Calculated change in volume per atom and distance to the site's neighbours of point defects in crystals that contain molybdenum

This table contains calculated change in volume per atom and distance to the site's neighbours for 18 point defects in crystals that contain molybdenum. Method: MACE-MPA-0. Code: MACE 0.3.16.

| crystal | crystal structure | defect | change in volume (%) | mean distance to neighbours (Å) |
|---|---|---|---|---|
| W3MoO12 | P4 | V-doped, cell of 32 atoms | -1.1 | 1.856 |
| WMoN2 | P3m1 | Mn-doped, cell of 32 atoms | -0.7 | 2.162 |
| Ta3Al2Mo3C4 | P3m1 | 16.7% Nb | 1.0 | 2.197 |
| TaMoC2 | Imm2 | 25% W | -1.9 | 2.199 |
| NbMoN2 | P-6m2 | Ti-doped, cell of 36 atoms | 0.1 | 2.199 |
| WMo3N4 | P-3m1 | Ta-doped, cell of 32 atoms | 0.7 | 2.229 |
| Fe2MoB4 | Immm | Re-doped, cell of 35 atoms | -0.4 | 2.370 |
| TiMoSi | Ima2 | Ge-doped, cell of 24 atoms | 0.4 | 2.585 |
| VMo4Si2Ge | I4/mcm | Al-doped, cell of 32 atoms | 0.1 | 2.624 |
| AlRu2Mo | Heusler | Ga-doped, cell of 32 atoms | 0.2 | 2.660 |
| ZrMo2 | cubic Laves | 6.25% W | 0.2 | 2.697 |
| ZrTiMoSi6 | P2 | Hf-doped, cell of 36 atoms | -0.1 | 2.725 |
| Ir3Mo | P6_3/mmc | 25% Nb | 1.0 | 2.757 |
| TiTaAl12Mo2 | I4/mmm | Ge-doped, cell of 32 atoms | 0.0 | 2.762 |
| Al5Mo | R-3c | Si-doped, cell of 48 atoms | -0.3 | 2.764 |
| TiAl4Mo | C2/m | Cr-doped, cell of 24 atoms | -0.5 | 2.791 |
| PtMo3 | Pm-3n | Au-doped, cell of 32 atoms | 0.3 | 2.822 |
| Mo3Sb7 | Im-3m | 7.14% Sn | 0.0 | 2.939 |

Sorting by change in volume per atom does not bring the values of distance to the site's neighbours into any recognizable order.